The following table covers 8 crystals of space group R3m that contain sulfur. It shows their calculated effective electron mass and density, obtained with r2SCAN in VASP.

| crystal | electron mass (mₑ) | density (g/cm³) |
|---|---|---|
| Zn2Cd2SeS3 | 0.153 | 4.8 |
| VCu3SeS3 | 1.755 | 4.3 |
| CdPbSeS | 0.221 | 7.2 |
| Zn3CdSeS3 | 0.169 | 4.6 |
| ZnPbS2 | 0.326 | 5.8 |
| HfSn3Se4S4 | 0.388 | 5.3 |
| Cd5Se2S3 | 0.126 | 5.1 |
| Zn3CdHgS5 | 0.160 | 5.1 |

The density is highest for CdPbSeS (7.2 g/cm³) and lowest for VCu3SeS3 (4.3 g/cm³). The density and the effective electron mass show no clear relation in this table.